**Crystals of space group P-43m and their calculated band gap and effective hole mass**

What you see in the table are the band gap and effective hole mass of 12 crystals of space group P-43m, calculated with PBE using FLEUR.

```
crystal      band gap (eV)  hole mass (mₑ)
Al4As3P              1.389            0.25
Zr4Co4Sb3As          1.052            1.43
Li4InAg3S4           1.026            1.24
SiSn3C4              1.597            0.51
Si3SnC4              1.755            0.60
NbAu3Se4             0.403            0.44
Mg4SnN4              0.513            2.14
Mg4TiN4              2.298            1.15
NaLi4Ag3S4           1.062            0.48
Mg4HfN4              2.296            1.24
NaCaIn3P4            0.512            0.21
Ag3AuCl4             0.731            0.75
```

If you look for a relation between the band gap and the effective hole mass here, you won't find a clear one. The effective hole mass spans from 0.21 mₑ for NaCaIn3P4 up to 2.14 mₑ for Mg4SnN4.